Calculated work function, mean nearest-neighbour distance and surface energy of films that contain rhodium

The table lists the work function, mean nearest-neighbour distance and surface energy of 7 films that contain rhodium, calculated with r2SCAN in the unnamed code.

| crystal | crystal structure | film | work function (eV) | mean nearest-neighbour distance (Å) | surface energy (J/m²) |
|---|---|---|---|---|---|
| HfRh3(111) | Cu3Au type | 4.5 Å | 4.51 | 2.635 | 2.3 |
| NbRh(101) | P4/mmm | 6.8 Å | 4.60 | 2.716 | 2.4 |
| RhSb2(001) | P2_1/c | 12.0 Å | 4.61 | 2.582 | 0.9 |
| Zr2Rh(101) | I4/mcm | 10.5 Å | 3.71 | 2.678 | 1.8 |
| Pt5Rh(110) | P4/mmm | 3.9 Å | 5.73 | 2.671 | 2.2 |
| YRh2Ge2(100) | I4/mmm | 8.2 Å | 4.22 | 2.532 | 1.7 |
| LaRhSi3(100) | I4mm | 6.4 Å | 3.88 | 2.530 | 1.2 |

Of the crystals listed, NbRh(101) has the highest surface energy (2.4 J/m²) and RhSb2(001) the lowest (0.9 J/m²). A higher surface energy tends to accompany a larger mean nearest-neighbour distance, though not in every case. Although HfRh3(111) has a higher surface energy than Zr2Rh(101) (2.3 J/m² and 1.8 J/m²), its mean nearest-neighbour distance of 2.635 Å is smaller than the 2.678 Å of Zr2Rh(101).